### The band gaps of crystals that contain oxygen

The band gaps of 7 crystals that contain oxygen were calculated with WC by means of GPAW. The values are reported in the table below. All calculations were performed on structures that had been relaxed with r2SCAN beforehand. It should be borne in mind that the mean atomic mass is determined by the chemical formula alone and was not calculated.

| crystal | structure | mean atomic mass (u) | band gap (eV) |
|---|---|---|---|
| Zn4AlGaO7 | P6_3/mmc | 36.17 | 1.130 |
| BaO | P6_3/mmc | 76.66 | 2.290 |
| MgHfO3 | P4mm | 50.16 | 2.085 |
| Ba2ZrHfO6 | Fm-3m | 64.04 | 3.281 |
| Ta2ZnO6 | P4_2/mnm | 58.14 | 2.801 |
| NaLaTi2O6 | P4/mmm | 35.36 | 1.962 |
| Ti3GeO8 | Pmmm | 28.69 | 1.386 |

As a rule, though not without exceptions, the crystals with the higher mean atomic masses are also those with the larger band gaps. The tendency does not hold for Zn4AlGaO7 and NaLaTi2O6. Here Zn4AlGaO7 has the higher mean atomic mass (36.17 u, against 35.36 u for NaLaTi2O6), but its band gap, 1.130 eV, is smaller than the 1.962 eV found for NaLaTi2O6. Among the crystals listed, Ba2ZrHfO6 has the largest band gap, at 3.281 eV, whereas the smallest band gap, 1.130 eV, belongs to Zn4AlGaO7. The band gaps obtained with WC usually fall below the measured values.